Calculated gap between filled and empty levels and defect formation energy of point defects in crystals that contain indium

The table below lists the gap between filled and empty levels and defect formation energy of 9 point defects in crystals that contain indium, all calculated with r2SCAN+D3(BJ)-ATM in the unnamed plane-wave code.

```
crystal     crystal structure                                             defect  gap between filled and empty levels (eV)  defect formation energy (eV)
GaInAs2                   R3m                As-on-In antisite, cell of 28 atoms                                       0.1                         1.965
ScInSiGeO7                 P1          O vacancy (site 6 of 7), cell of 32 atoms                                       2.7                         5.916
InAgGeSe4                 I-4                       In vacancy, cell of 34 atoms                                       0.4                         3.798
GaIn5Sb2P4               C222  Sb-on-In antisite (site 1 of 3), cell of 24 atoms                                       0.0                         2.076
In2O3                    R-3c                        O vacancy, cell of 39 atoms                                       1.4                         4.275
AlGaInAs3                  Cm  In-on-Al antisite (site 2 of 2), cell of 36 atoms                                       1.0                         0.580
Al2In2AsP3               Amm2  In-on-Al antisite (next to 4 P), cell of 32 atoms                                       1.7                         0.616
AlIn3P4                 P-43m                In-on-Al antisite, cell of 32 atoms                                       1.7                         0.696
Ga3InSb3As               Amm2                  Cu interstitial, cell of 33 atoms                                       0.0                         1.438
```

No evident connection between the defect formation energy and the gap between filled and empty levels emerges from these data. The defect formation energy ranges from 0.580 eV for the In-on-Al antisite in AlGaInAs3 up to 5.916 eV for the O vacancy in ScInSiGeO7. For the 3 crystals that contain aluminium, the mean defect formation energy comes to 0.631 eV, and for the others to 3.245 eV. Defect energies are for neutral defects, with the atoms added or removed exchanged with the pure elements.